Work function and mean nearest-neighbour distance for a set of films with (001) faces

Using PBE in VASP, we obtain the work function and mean nearest-neighbour distance of 12 films with (001) faces. The table below lists the results.

| crystal | crystal structure | film | work function (eV) | mean nearest-neighbour distance (Å) |
|---|---|---|---|---|
| In(001) | fcc | 7.2 Å | 4.1 | 3.35 |
| LaAs(001) | rock salt | 9.3 Å | 3.7 | 3.04 |
| AlAg(001) | I4_1/amd | 8.4 Å | 4.5 | 2.86 |
| Al(001) | fcc | 4.0 Å | 4.4 | 2.86 |
| HfVGe(001) | – | 7 Å, Ge at the surface | 3.2 | 2.65 |
| PdSb2(001) | Pa-3 | 6.6 Å | 4.5 | 2.60 |
| BaNi2As2(001) | C2/m | 11.9 Å | 4.1 | 2.52 |
| Fe2Co3(001) | I4/mmm | 14.2 Å | 4.1 | 2.41 |
| TaNb2C3(001) | Immm | 14.3 Å | 3.8 | 2.19 |
| SnO2(001) | I4_1/amd | 10.4 Å | 6.4 | 2.09 |
| HfWO4(001) | P2_1 | 15.6 Å | 2.7 | 2.04 |
| Cr3Fe2B5(001) | – | 7 Å, Fe at the surface | 4.7 | 1.94 |

In this table, the work function does not follow the mean nearest-neighbour distance in any clear way.